# Density of states near the Fermi level, maximum zone-centre phonon frequency without LO shift and minimum optical phonon frequency of crystals with the Heusler structure

This exercise uses 11 crystals with the Heusler structure. Their density of states near the Fermi level, maximum zone-centre phonon frequency without LO shift and minimum optical phonon frequency come from calculations with r2SCAN in GPAW. The mean atomic mass was worked out from the formula. It is not a result of the calculations.

```
crystal	mean atomic mass (u)	DOS within 0.2 eV of the Fermi level (states/eV per atom)	max. phonon at Γ, no LO shift (cm⁻¹)	min. optical phonon at Γ (cm⁻¹)
LiAl2Cu	31	0.20	446	192
Li2CdPd	58	0.31	400	89
LiGa2Ir	85	0.36	382	145
Al2CoRh	54	0.34	351	228
LiCdPd2	83	0.18	329	121
LiCdAg2	84	0.29	299	87
LiAg2Sn	85	0.23	273	83
V2RuMo	75	0.44	256	197
ScCdAg2	93	0.60	201	95
LiSnPb2	135	0.53	142	47
CuAu2Sn	144	0.25	119	76
```

As a rule, the maximum zone-centre phonon frequency without LO shift is lower in the crystals whose mean atomic mass is higher. The rule is not strict. Not every pair follows the trend. Take LiGa2Ir and V2RuMo, with a mean atomic mass of 85 u and 75 u. The maximum zone-centre phonon frequency without LO shift values are 382 cm⁻¹ and 256 cm⁻¹. So the maximum zone-centre phonon frequency without LO shift of LiGa2Ir is higher, against the trend. LiAl2Cu has the highest maximum zone-centre phonon frequency without LO shift in the table, 446 cm⁻¹. The lowest maximum zone-centre phonon frequency without LO shift belongs to CuAu2Sn, with 119 cm⁻¹. 3 crystals in the table contain tin. Their mean maximum zone-centre phonon frequency without LO shift is 178 cm⁻¹. The other crystals have a mean maximum zone-centre phonon frequency without LO shift of 333 cm⁻¹.